Crystals of space group I4/mmm: formation energy, elastic constant C33 and Young's modulus

Table lists 13 crystals of space group I4/mmm with formation energy, elastic constant C33 and Young's modulus, calculated with PET-OMat-S in UPET 0.3.1.

| crystal | formation energy (eV/atom) | C33 (GPa) | Young's modulus (GPa) |
|---|---|---|---|
| LaYB8C4 | 0.029 | 589 | 212.60 |
| K2CdCl4 | -1.736 | 36 | 20.34 |
| Be12Pt | -0.126 | 284 | 145.69 |
| Al3Fe4 | -0.227 | 160 | 161.41 |
| LaMn4Zn8 | -0.053 | 101 | 82.43 |
| CsZr2P2 | -0.834 | 41 | 28.50 |
| EuMnSb2 | -0.482 | 26 | 50.08 |
| Na3AuCl4 | -1.452 | 34 | 26.99 |
| MnFe3Pd4 | -0.075 | 221 | 159.76 |
| Cd4SnSe5 | -0.470 | 101 | 69.67 |
| Co2NiPt | -0.071 | 246 | 238.04 |
| Ni2Pd | 0.026 | 223 | 192.46 |
| CuPdSn | -0.269 | 132 | 93.46 |

Of all entries, LaYB8C4 has the highest formation energy and K2CdCl4 the lowest (0.029 eV/atom and -1.736 eV/atom). Where the formation energy is higher, the Young's modulus is mostly higher too.

LaMn4Zn8 and Al3Fe4 go against the trend. Formation energy: -0.053 eV/atom and -0.227 eV/atom. Young's modulus: 82.43 GPa and 161.41 GPa, so the Young's modulus of LaMn4Zn8 is lower. One more deviation concerns Ni2Pd and Co2NiPt. Of the two, Ni2Pd has the higher formation energy, 0.026 eV/atom to -0.071 eV/atom. Its Young's modulus (192.46 GPa) is nevertheless lower than that of Co2NiPt (238.04 GPa).